Calculated band gaps of crystals of two elements

For 7 crystals of two elements, PySCF 2.15.1 calculations at the PBE level give the band gaps shown below. The geometries come from an earlier relaxation with rev-vdW-DF2. The mean atomic mass is derived from the formula alone. Band gaps from PBE are usually smaller than measured ones.

| crystal | mean atomic mass (u) | band gap (eV) |
|---|---|---|
| BP (P6_3/mmc) | 20.89 | 0.00 |
| BAs (P6_3/mmc) | 42.87 | 0.00 |
| CrSe2 (CdI2 type) | 69.98 | 0.00 |
| GeSe (Pnma) | 75.80 | 0.63 |
| SnSe (Pnma) | 98.84 | 0.53 |
| WSe2 (R3m) | 113.93 | 1.02 |
| WTe2 (P6_3/mmc) | 146.35 | 0.78 |

Crystals with a higher mean atomic mass mostly have a larger band gap as well. SnSe and GeSe break the pattern. The mean atomic mass of SnSe is higher (98.84 u against 75.80 u), but its band gap is smaller (0.53 eV against 0.63 eV).